### Crystals of space group C2 that contain sulfur: band gap and formation energy

The table lists the band gap and formation energy of 10 crystals of space group C2 that contain sulfur, calculated with PBEsol in VASP 6.6.1.

```
crystal        band gap (eV)  formation energy (eV/atom)
SnPbSeS                  0.0                     −0.4894
Zn5Se2S3                 1.7                     −0.7499
Sn4Pb6Te6SeS3            0.0                     −0.3769
Ti2GaSeS2                0.0                     −0.8954
ZrSeS                    0.0                     −1.4531
SiSnS4                   1.6                     −0.4065
Al2In2Se5S               0.3                     −0.6522
Nb4P4SeS3                0.0                     −0.9073
Al2In2S5O                0.7                     −0.9877
Zn2Cd4Te3S3              0.6                     −0.4842
```

Averaged over the 7 crystals that contain selenium, the band gap is 0.3 eV. For the remaining crystals the mean is 1.0 eV. Within this set, the formation energy gives no useful indication of the band gap.